# Crystals of space group R32 that contain selenium, calculated formation energy, density and lattice parameter a

The table lists 9 crystals of space group R32 that contain selenium with their formation energy, density and lattice parameter a, calculated with PBE in VASP.

```
crystal,formation energy (eV/atom),density (g/cm³),a (Å)
Sc4Se3O3,-2.3117,4.41,5.975
Fe6TeSe5,-0.1516,6.72,6.387
AlGaSe3,-0.5813,5.10,6.528
Sc2PbB2Se7,-0.6304,3.48,6.590
Mn6TeSe5,-0.4068,5.92,6.659
Zn6TeSe5,-0.3401,6.17,6.732
AlInSe3,-0.6038,5.28,6.756
In4Se3S3,-0.4794,5.30,6.837
Pt6TeSe5,-0.0892,11.76,7.048
```

- The density and the formation energy tend to increase together.
- Against the tendency, the formation energy of Sc4Se3O3 is lower than that of Sc2PbB2Se7 (−2.3117 eV/atom against −0.6304 eV/atom), although Sc4Se3O3 has the higher density (4.41 g/cm³ against 3.48 g/cm³).
- Split by whether they contain tellurium, the crystals give mean formation energies of −0.2469 eV/atom (4 crystals) and −0.9213 eV/atom (the rest).